The table below lists the gap between filled and empty levels and maximum atomic spin moment of 8 point defects in crystals that contain oxygen, calculated with TASK in VASP. Prior to these calculations, the geometries were relaxed using another method, PBEsol.

```
crystal   crystal structure                      defect  gap between filled and empty levels (eV)  max. spin moment of an atom (μB)
SrSiO3     cubic perovskite  Sc-doped, cell of 40 atoms                                      0.00                              0.80
SrTiO3     cubic perovskite                      25% Gd                                      0.00                              6.59
LaNbO4                 C2/c  Ba-doped, cell of 24 atoms                                      0.00                              0.09
GdTaO4                 C2/c  Cl-doped, cell of 24 atoms                                      0.04                              6.76
BaZrO3     cubic perovskite                     4.17% P                                      0.76                              0.36
Sc2Ge2O7               C2/m  Bi-doped, cell of 33 atoms                                      0.98                              0.24
Al2O3                  R-3c  Ce-doped, cell of 40 atoms                                      1.01                              0.98
SrO2                   Cmcm  Sc-doped, cell of 48 atoms                                      1.36                              0.60
```

Within this table, gap between filled and empty levels cannot be predicted from maximum atomic spin moment in any evident way.